**Table of lattice parameter a, elastic constant C33, transverse speed of sound and elastic constant C13 for crystals of space group P3m1 that contain tellurium**

The table lists the lattice parameter a, elastic constant C33, transverse speed of sound and elastic constant C13 of 13 crystals of space group P3m1 that contain tellurium, calculated with PBE in GPAW.

| crystal | a (Å) | C33 (GPa) | transverse speed of sound (km/s) | C13 (GPa) |
|---|---|---|---|---|
| Hg3TeSeS | 4.46 | 70.7 | 1.3 | 27.72 |
| HgCdTe2 | 4.68 | 60.8 | 1.4 | 20.55 |
| Cd2TeSe | 4.52 | 68.6 | 1.6 | 26.45 |
| MgCdTe2 | 4.63 | 58.4 | 1.7 | 21.80 |
| ZnCd2Te3 | 4.56 | 69.3 | 1.7 | 23.98 |
| Zn2HgTe2S | 4.30 | 89.1 | 1.7 | 28.74 |
| ZnCd2Te2Se | 4.46 | 74.5 | 1.7 | 26.05 |
| BeCd2Te2Se | 4.34 | 90.1 | 1.8 | 28.64 |
| ZnBeHgTe3 | 4.34 | 91.0 | 1.8 | 26.54 |
| Ge2SnTeSe2 | 4.15 | 34.9 | 1.9 | 20.58 |
| ScCuTe2 | 4.23 | 83.8 | 2.0 | 36.02 |
| MgZnBeTe3 | 4.31 | 88.1 | 2.1 | 24.96 |
| Zn2TeSe | 4.20 | 99.2 | 2.1 | 26.69 |

Of the crystals listed, HgCdTe2 has the largest lattice parameter a, at 4.68 Å, and Ge2SnTeSe2 the smallest, at 4.15 Å. On the whole, the transverse speed of sound is lower where the lattice parameter a is larger, although the tendency is not strict. The tendency does not hold for MgCdTe2 compared with Hg3TeSeS. With lattice parameter a values of 4.63 Å and 4.46 Å, their transverse speeds of sound are 1.7 km/s and 1.3 km/s, so the transverse speed of sound of MgCdTe2 is higher. Another exception is given by BeCd2Te2Se and Zn2HgTe2S. Although BeCd2Te2Se has a larger lattice parameter a than Zn2HgTe2S, 4.34 Å versus 4.30 Å, a transverse speed of sound of 1.8 km/s is computed for it, which is higher than the 1.7 km/s of Zn2HgTe2S. Among the 6 crystals that contain cadmium, the lattice parameter a averages 4.53 Å, against 4.28 Å among the others.